**A computational survey of maximum gap near the Fermi level and outward shift of the neighbours in niobium vacancies in crystals that contain oxygen**

This table lists 11 niobium vacancies in crystals that contain oxygen together with their maximum gap near the Fermi level and outward shift of the neighbours, each computed with PBEsol as implemented in VASP 6.6.1.

```
crystal    crystal structure                                                               defect  max. gap near the Fermi level (eV)  mean outward shift of neighbours (Å)
LiNbO3                   R-3                                         Nb vacancy, cell of 39 atoms                               2.621                                 0.334
Na2TaNbO6                R-3                                         Nb vacancy, cell of 39 atoms                               1.749                                -0.031
NbO2                  I4_1/a                                         Nb vacancy, cell of 23 atoms                               1.481                                 0.155
Li2TaNbO6                R-3                                         Nb vacancy, cell of 39 atoms                               2.083                                 0.059
KNbO3                   Amm2  Nb vacancy, −1% biaxial strain in the (100) plane, cell of 29 atoms                               1.598                                -0.236
NbPO5                 P4/nmm                                         Nb vacancy, cell of 27 atoms                               2.537                                 0.037
LuNbO4                  P2/c                                         Nb vacancy, cell of 23 atoms                               2.479                                 0.206
TaNbO5                  P2/m                                         Nb vacancy, cell of 27 atoms                               1.966                                 0.149
HfNb2O6             P4_2/mnm                                         Nb vacancy, cell of 35 atoms                               1.897                                 0.134
Li2NbBiO6                R-3                                         Nb vacancy, cell of 39 atoms                               0.300                                 0.140
LaYNb2O8                  C2                           Nb vacancy (site 1 of 2), cell of 23 atoms                               2.635                                -0.511
```

No clear relationship between the outward shift of the neighbours and the maximum gap near the Fermi level emerges from this table. The maximum gap near the Fermi level is largest for the Nb vacancy in LaYNb2O8, at 2.635 eV, and smallest for the Nb vacancy in Li2NbBiO6, at 0.300 eV.